## Point defects in crystals that contain sulfur and their calculated maximum shift of a host atom, defect formation energy and outward shift of the neighbours

For 16 point defects in crystals that contain sulfur, the maximum shift of a host atom, defect formation energy and outward shift of the neighbours given in the table were obtained from PBE+D3(BJ) calculations performed with VASP.

| crystal | crystal structure | defect | max. shift of a host atom (Å) | defect formation energy (eV) | mean outward shift of neighbours (Å) |
|---|---|---|---|---|---|
| AlPSe2S2 | P-4 | P vacancy, cell of 23 atoms | 0.753 | 3.9 | -0.37 |
| NbGaSe2S2 | Pm | Ga vacancy, cell of 23 atoms | 0.587 | 2.3 | -0.20 |
| PtSeS | P3m1 | Pt vacancy, cell of 26 atoms | 0.469 | 2.4 | 0.13 |
| Ta3NbS8 | Imm2 | S vacancy (site 4 of 4), cell of 23 atoms | 0.397 | 2.8 | 0.17 |
| ZrS2 | CdI2 type | S vacancy, cell of 26 atoms | 0.326 | 3.4 | 0.32 |
| PtSnSe2S2 | P3m1 | Se-on-Pt antisite, cell of 24 atoms | 0.167 | 1.6 | 0.14 |
| W2Mo2Se7S | P3m1 | S-on-W antisite (site 2 of 2), cell of 36 atoms | 0.117 | 4.4 | 0.07 |
| WMo3Se2S6 | P-6m2 | S-on-Mo antisite (site 2 of 2), cell of 36 atoms | 0.092 | 5.7 | 0.05 |
| HfSeS | P3m1 | Hf vacancy (next to 6 Se), cell of 35 atoms | 0.091 | 7.0 | -0.07 |
| Pt2Se3S | P3m1 | Se-on-S antisite, cell of 24 atoms | 0.085 | 0.1 | 0.04 |
| WSeS | P-6m2 | W vacancy (next to 6 S), cell of 23 atoms | 0.080 | 6.3 | 0.02 |
| WMo3S8 | P-6m2 | W vacancy, cell of 47 atoms | 0.077 | 6.4 | 0.00 |
| TiS2 | CdI2 type | Ti vacancy, cell of 26 atoms | 0.057 | 3.1 | 0.04 |
| MoS2 | P6_3/mmc | S vacancy, +2.4% biaxial strain in the (0001) plane, cell of 23 atoms | 0.050 | 2.1 | -0.02 |
| Al2SeS | P-6m2 | Se-on-S antisite, cell of 32 atoms | 0.046 | 0.5 | 0.05 |
| TaWS4 | P-6m2 | S vacancy (next to 3 W), cell of 23 atoms | 0.040 | 3.8 | -0.04 |

Comparing the outward shift of the neighbours with the maximum shift of a host atom, we find no clear trend in this table. Of all entries, the P vacancy in AlPSe2S2 shows the largest maximum shift of a host atom, 0.753 Å, and the S vacancy in TaWS4 the smallest, 0.040 Å.